The formation energy, mean nearest-neighbour distance and band gap of 16 crystals of space group P6_3/mmc were calculated with HSE06 in VASP and are tabulated below.

| crystal | formation energy (eV/atom) | mean nearest-neighbour distance (Å) | band gap (eV) |
|---|---|---|---|
| NaBeBi | -0.0797 | 2.772 | 1.287 |
| NaBeSb | -0.2607 | 2.709 | 1.455 |
| NaBeAs | -0.4972 | 2.510 | 1.979 |
| KZnP | -0.5133 | 2.736 | 1.640 |
| NaBeP | -0.5326 | 2.428 | 2.168 |
| SnO2 | -1.2954 | 1.906 | 3.638 |
| GaAgO2 | -1.3160 | 2.025 | 2.079 |
| AlAgO2 | -2.0659 | 1.966 | 2.908 |
| KTaO2 | -2.1503 | 2.265 | 1.950 |
| NaTaO2 | -2.3251 | 2.187 | 2.334 |
| LaAgO2 | -2.3260 | 2.142 | 4.241 |
| YAgO2 | -2.4348 | 2.114 | 3.871 |
| YCuO2 | -2.5870 | 1.938 | 4.005 |
| SrO | -2.7345 | 2.467 | 3.998 |
| SiO2 | -2.9747 | 1.601 | 7.186 |
| TiO2 | -3.2003 | 1.801 | 4.998 |

The mean nearest-neighbour distance broadly runs against the band gap: crystals whose band gap is larger mostly have a smaller mean nearest-neighbour distance. SrO departs from this: its band gap is larger than that of GaAgO2 (3.998 eV against 2.079 eV), yet its mean nearest-neighbour distance is larger (2.467 Å against 2.025 Å).